Computed values of minimum direct gaps for crystals that contain hydrogen

I used SIESTA 5.4.2 with PBE to calculate the minimum direct gaps of 10 crystals that contain hydrogen. The table collects the results. I had relaxed the crystal structures with PBEsol before these calculations. No calculation was needed for the mean atomic mass, since the formula fixes it.

```json
[
  {"crystal": "Ba8As4H2O (I4/mmm)", "mean atomic mass (u)": 94, "minimum direct gap (eV)": 0.756},
  {"crystal": "La4H3N3 (P2/m)", "mean atomic mass (u)": 60, "minimum direct gap (eV)": 1.208},
  {"crystal": "MgZnTl2H6 (Fm-3m)", "mean atomic mass (u)": 50, "minimum direct gap (eV)": 0.995},
  {"crystal": "Rb2MgZnH6 (Fm-3m)", "mean atomic mass (u)": 27, "minimum direct gap (eV)": 0.895},
  {"crystal": "K2MgZnH6 (Fm-3m)", "mean atomic mass (u)": 17, "minimum direct gap (eV)": 0.990},
  {"crystal": "RbGaH8N4 (P4/n)", "mean atomic mass (u)": 16, "minimum direct gap (eV)": 3.330},
  {"crystal": "RbAlH8N4 (P4/n)", "mean atomic mass (u)": 13, "minimum direct gap (eV)": 3.398},
  {"crystal": "Li2MgZnH6 (Fm-3m)", "mean atomic mass (u)": 11, "minimum direct gap (eV)": 1.165},
  {"crystal": "AlH3 (R-3c)", "mean atomic mass (u)": 8, "minimum direct gap (eV)": 2.673},
  {"crystal": "AlH3 (Pnnm)", "mean atomic mass (u)": 8, "minimum direct gap (eV)": 3.364}
]
```

The minimum direct gap and the mean atomic mass tend to move in opposite directions, with some exceptions. The tendency does not hold for La4H3N3 and K2MgZnH6. The minimum direct gap of La4H3N3 is larger (1.208 eV against 0.990 eV), but its mean atomic mass (60 u) is higher than that of K2MgZnH6 (17 u). I find another exception in RbAlH8N4 versus AlH3 (R-3c). The minimum direct gap is larger for RbAlH8N4, 3.398 eV against 2.673 eV, but the mean atomic mass of RbAlH8N4 (13 u) is higher than that of AlH3 (R-3c) (8 u). No crystal here has a minimum direct gap above that of RbAlH8N4 (3.398 eV) or below that of Ba8As4H2O (0.756 eV). For the crystals that contain aluminium, 3 in all, the minimum direct gap averages 3.145 eV, while the others average 1.334 eV.